## Sheets that contain bismuth and their band gap, energy above the bulk, effective electron mass and effective hole mass

Listed here are 9 sheets that contain bismuth with their band gap, energy above the bulk, effective electron mass and effective hole mass, calculated with PBE+D3(BJ) in VASP 6.6.1.

| crystal | form | band gap (eV) | energy above the bulk (J/m²) | electron mass (mₑ) | hole mass (mₑ) |
|---|---|---|---|---|---|
| Bi2S2O | single layer | 0.958 | 0.71 | 0.14 | 0.106 |
| Bi4Sb2Te6Se3 | 2 layers | 0.437 | 0.43 | 0.09 | 0.252 |
| BiSb5Te9 | single layer | 0.769 | 0.46 | 0.10 | 0.473 |
| Bi3SbTe5Se | 3 layers | 0.322 | 0.43 | 0.11 | 0.646 |
| NbBiC2 | single layer | 0.887 | 0.52 | 0.29 | 0.685 |
| Bi2Sb2Te2Se3S | 2 layers | 0.636 | 0.41 | 0.11 | 0.763 |
| BiTeI | 3 layers | 0.856 | 0.34 | 0.43 | 0.934 |
| BiI3 | single layer | 2.563 | 0.21 | 0.37 | 1.654 |
| BiSbI6 | single layer | 2.299 | 0.20 | 0.37 | 1.667 |

There is a tendency for the effective hole mass to increase with the effective electron mass. The tendency does not hold for Bi2S2O and BiSb5Te9. Although the effective electron mass of Bi2S2O is larger (0.14 mₑ against 0.10 mₑ), its effective hole mass is smaller (0.106 mₑ against 0.473 mₑ). The 3 crystals that contain iodine have a mean effective electron mass of 0.39 mₑ. The others have a mean of 0.14 mₑ. BiTeI has the largest effective electron mass, at 0.43 mₑ, and Bi4Sb2Te6Se3 the smallest, at 0.09 mₑ.